Using PBE in VASP 6.6.1, we obtained the mean nearest-neighbour distance and formation energy of 14 crystals that contain nitrogen. The table shows them. The mean atomic mass is not a calculated result. It follows from the formula.

| crystal | structure | mean nearest-neighbour distance (Å) | formation energy (eV/atom) | mean atomic mass (u) |
|---|---|---|---|---|
| TaInN2F2 | P-4m2 | 2.0978 | −1.26 | 60.3 |
| TbN | rock salt | 2.4543 | −1.66 | 86.5 |
| Zr3HfCN3 | Amm2 | 2.2861 | −1.59 | 63.3 |
| Al3CoN | R3m | 1.9004 | −0.13 | 30.8 |
| RuWCN | Pmm2 | 2.1591 | 0.27 | 77.7 |
| B2SbN | R3m | 1.7898 | 0.78 | 39.3 |
| Nb3N2 | R-3m | 2.1749 | −0.88 | 61.3 |
| YFeNi4N8 | F-43m | 1.8595 | 0.33 | 35.1 |
| Y2ScInN4 | Cm | 2.3206 | −1.23 | 49.2 |
| YSc3In2N6 | Pmm2 | 2.2824 | −1.09 | 44.8 |
| Zr6CN5 | C2/m | 2.2939 | −1.65 | 52.4 |
| AlGaIn4N6 | P3m1 | 2.0626 | −0.16 | 53.3 |
| Al2GaN3 | Pm | 1.9125 | −1.08 | 27.6 |
| KCuWN2 | P-4m2 | 2.2223 | 0.13 | 62.9 |

For formation energy, B2SbN stands at the top with 0.78 eV/atom. TbN stands at the bottom with −1.66 eV/atom. Crystals with a higher formation energy tend to have a smaller mean nearest-neighbour distance. KCuWN2 and Al2GaN3 go against this trend. The formation energy of KCuWN2 is higher (0.13 eV/atom against −1.08 eV/atom). Yet its mean nearest-neighbour distance is larger: 2.2223 Å against 1.9125 Å. Whether every crystal here can be made is not settled by these calculations. Some are hypothetical.